### Effective electron mass, effective hole mass and band gap for a set of crystals that contain potassium

This table holds the effective electron mass, effective hole mass and band gap that I calculated for 8 crystals that contain potassium. The calculations were done with r2SCAN in GPAW 26.7.0. For the structures, I used those obtained earlier by relaxation with PBEsol. I did not calculate the mean atomic mass. It is taken from the formula of each crystal.

```
crystal	structure	electron mass (mₑ)	hole mass (mₑ)	mean atomic mass (u)	band gap (eV)
KGaSe2	I-42d	0.31	0.6	66.7	2.34
KYTe2	R-3m	0.47	0.4	95.8	1.56
KLuHf2Se6	Amm2	0.62	0.7	104.5	0.48
KNa2BiF6	Fm-3m	1.42	1.8	40.8	3.79
KLaHf2O6	Amm2	0.66	1.4	63.1	4.12
KInP2S7	C2	1.29	1.0	40.0	2.50
KLaZr2O6	Amm2	0.73	1.4	45.6	3.81
K4HF3	P4/mmm	0.65	1.6	26.8	4.22
```

In most cases I see a larger effective electron mass go along with a larger effective hole mass. K4HF3 and KInP2S7 are an exception. K4HF3 has the larger effective hole mass (1.6 mₑ against 1.0 mₑ). Yet its effective electron mass is smaller, at 0.65 mₑ against 1.29 mₑ. I find the largest effective electron mass for KNa2BiF6 (1.42 mₑ) and the smallest for KGaSe2 (0.31 mₑ). Whether every crystal listed here can actually be made is not settled by calculations of this kind. Some are known only on paper.